## Minimum direct gap, formation energy and mean nearest-neighbour distance in a set of crystals that contain oxygen

For 12 crystals that contain oxygen, the minimum direct gap, formation energy and mean nearest-neighbour distance were calculated with vdW-DF2, using SIESTA, and are listed in the table.

```
crystal      structure  minimum direct gap (eV)  formation energy (eV/atom)  mean nearest-neighbour distance (Å)
Sr2ZrHfO6         Pmna                     3.51                     −3.7845                               2.2165
Ta2O5             Pmmn                     2.89                     −3.2071                               1.9311
Zr2HfGeO8           Cm                     2.75                     −3.1613                               2.0448
Ta2O5           I4/mmm                     1.61                     −3.0601                               1.9380
MgO        zinc blende                     3.48                     −3.0357                               2.0202
HfTi2GeO8           Cm                     2.38                     −2.9747                               1.9771
ZrTiPb2O6           Cm                     2.82                     −2.7467                               2.0737
Ti2GeO6             C2                     3.41                     −2.7129                               1.8190
AlInO3             R3m                     1.88                     −2.5270                               1.9934
Mg2Zn3O5           R3m                     1.49                     −2.4134                               2.0247
Mg3Zn5O8            C2                     1.77                     −2.2335                               1.9977
Zn2As2O7          C2/m                     1.46                     −1.3588                               1.8157
```

The minimum direct gap is largest for Sr2ZrHfO6 and smallest for Zn2As2O7, with values of 3.51 eV and 1.46 eV. As a rule, the minimum direct gap is smaller where the formation energy is higher, though the trend is not strict. The trend does not hold for Ti2GeO6 and Ta2O5 (I4/mmm). Although Ti2GeO6 has a higher formation energy (−2.7129 eV/atom versus −3.0601 eV/atom), its minimum direct gap is larger, at 3.41 eV compared with 1.61 eV. The formation energy of Ta2O5 (I4/mmm), −3.0601 eV/atom, is close to the −3.0357 eV/atom of MgO. Their values of the minimum direct gap are well apart, 1.61 eV and 3.48 eV. On average, the minimum direct gap is 1.57 eV for the 3 crystals that contain zinc, and 2.75 eV for the rest. Whether every crystal here can be made is beyond what these calculations show. Some of them exist only on paper.